The table lists outward shift of the neighbours and maximum shift of a host atom for 8 point defects in crystals that contain gallium, calculated with MACE-MPA-0 in MACE.

```
crystal,crystal structure,defect,mean outward shift of neighbours (Å),max. shift of a host atom (Å)
GaInCdO4,Imma,"O vacancy (next to 1 Cd, 1 Ga and 2 In), cell of 27 atoms",-0.11,0.53
YSc2GaN4,Pmmm,"Ga vacancy, cell of 31 atoms",0.15,0.24
AlGa4InP6,P3m1,"In-on-Ga antisite (site 2 of 4), cell of 36 atoms",0.13,0.14
GaAs,wurtzite,"Ga vacancy, cell of 35 atoms",-0.22,0.23
AlGaInN3,P3m1,"Al vacancy, cell of 23 atoms",0.30,0.35
Ga2SbAs,R3m,"Sb-on-Ga antisite (next to 3 As and 1 Sb), cell of 28 atoms",0.20,0.23
Al3GaInP5,R3m,"P vacancy (site 2 of 5), cell of 29 atoms",-0.30,0.42
ScGa2InO6,P-3m1,"O vacancy (next to 1 Ga and 3 In), cell of 29 atoms",0.02,0.23
```

The maximum shift of a host atom ranges from 0.14 Å for the In-on-Ga antisite in AlGa4InP6 to 0.53 Å for the O vacancy in GaInCdO4. Within this set, maximum shift of a host atom does not follow outward shift of the neighbours in any clear way.